Each row of the table is one of 16 point defects in crystals that contain aluminium, and the columns give its change in volume per atom and distance to the site's neighbours. The numbers were calculated in tblite 0.8.0 with GFN1-xTB.

| crystal | crystal structure | defect | change in volume (%) | mean distance to neighbours (Å) |
|---|---|---|---|---|
| Al3InP4 | P-4m2 | Pb-doped, cell of 32 atoms | 1.42 | 2.69 |
| Al3Ga3As4P2 | Cm | 16.7% Hg | 2.26 | 2.69 |
| Al8BiAs7 | Pmm2 | Si-doped, cell of 32 atoms | 0.02 | 2.38 |
| AlGa3As2P2 | Pm | 8.33% Si, +1.6% biaxial strain in the (001) plane | 0.01 | 2.32 |
| AlInAsP | R3m | Zn-doped, cell of 28 atoms | −0.18 | 2.51 |
| Al2Ga3As5 | R3m | Si-doped, cell of 30 atoms | 0.88 | 2.36 |
| Al4AsP3 | Amm2 | Sn-doped, cell of 32 atoms | 0.80 | 2.66 |
| GaAlP2 | R3m | Ge-doped, cell of 28 atoms | 0.88 | 2.52 |
| Ga3AlAs4 | P-4m2 | Ge-doped, +1% biaxial strain in the (001) plane, cell of 32 atoms | 0.34 | 2.61 |
| Al2Ga3SbAs4 | R3m | P-doped, cell of 30 atoms | −0.51 | 2.43 |
| Al4As3P | Amm2 | 8.33% C | −3.14 | 2.05 |
| AlGa3As3P | Cm | 16.7% Ge | 0.01 | 2.64 |
| Al2AsP | R3m | Cd-doped, cell of 28 atoms | 2.29 | 2.70 |
| Al3Ga4As7 | R3m | Cd-doped, cell of 42 atoms | 1.39 | 2.68 |
| Al2Ga4As3P3 | Pm | Sn-doped, cell of 24 atoms | 2.79 | 2.59 |
| AlGa2InP4 | P-42m | Si-doped, cell of 32 atoms | 0.36 | 2.28 |

Across the table, a larger distance to the site's neighbours tends to go with a larger change in volume per atom. Compare AlGa3As3P with 16.7% Ge with Si-doped Al2Ga3As5. Although AlGa3As3P with 16.7% Ge has the larger distance to the site's neighbours (2.64 Å, against 2.36 Å), its change in volume per atom of 0.01 % is smaller than the 0.88 % of Si-doped Al2Ga3As5.